The table below lists the volume per atom and minimum optical phonon frequency of 8 crystals of three elements, all calculated with MACE-MPA-0 in MACE.

| crystal | structure | volume per atom (Å³) | min. optical phonon at Γ (cm⁻¹) |
|---|---|---|---|
| Co2IrSi6 | Immm | 13.777 | 95 |
| BaZrSi2 | Amm2 | 26.209 | 88 |
| NaLaBi | I4/mmm | 36.024 | 49 |
| HfVSe4 | Pc | 21.394 | 49 |
| AlCu2Mo | F-43m | 13.402 | 146 |
| ZrNbSi2 | Pmc2_1 | 16.512 | 111 |
| TiGeO3 | R-3 | 14.668 | 79 |
| SiGe7Sn2 | R3m | 25.269 | 33 |

The lowest minimum optical phonon frequency is found for SiGe7Sn2 (33 cm⁻¹), the highest minimum optical phonon frequency for AlCu2Mo (146 cm⁻¹). In most cases, a larger volume per atom goes together with a lower minimum optical phonon frequency. An exception is BaZrSi2: its volume per atom (26.209 Å³) is larger than that of HfVSe4 (21.394 Å³), yet its minimum optical phonon frequency, 88 cm⁻¹, is higher than that of HfVSe4 (49 cm⁻¹).